I've put the bulk modulus, minimum optical phonon frequency and transverse speed of sound of 11 crystals of space group P6_3mc into the table below. The figures come from PET-OMat-S calculations run in UPET.

\begin{tabular}{lrrr}
\hline
crystal & bulk modulus (GPa) & min. optical phonon at Γ (cm⁻¹) & transverse speed of sound (km/s) \\
\hline
TiRuWC & 243.4 & 45.9 & 3.1 \\
TaNiGe & 177.3 & 117.7 & 2.7 \\
FeBC & 153.1 & 97.0 & 4.5 \\
ScGa2N3 & 149.0 & 52.0 & 3.8 \\
HfNiGe & 140.5 & 106.9 & 2.8 \\
AlGaInP3 & 70.2 & 38.9 & 3.3 \\
CaCuBi & 46.5 & 65.7 & 2.0 \\
CaAuSb & 45.5 & 40.2 & 1.8 \\
Ge3Pb & 43.8 & 26.6 & 2.0 \\
AlGa2Bi3 & 36.1 & 19.3 & 1.7 \\
BaSrMg4 & 22.7 & 38.1 & 1.8 \\
\hline
\end{tabular}

The table suggests that the minimum optical phonon frequency tends to be higher in crystals whose bulk modulus is higher, at least as a rule. TiRuWC goes against this: its bulk modulus is higher than that of HfNiGe (243.4 GPa against 140.5 GPa), yet its minimum optical phonon frequency is lower (45.9 cm⁻¹ against 106.9 cm⁻¹). The mean minimum optical phonon frequency is 83.7 cm⁻¹ for the 3 crystals that contain germanium and 49.6 cm⁻¹ for all the others.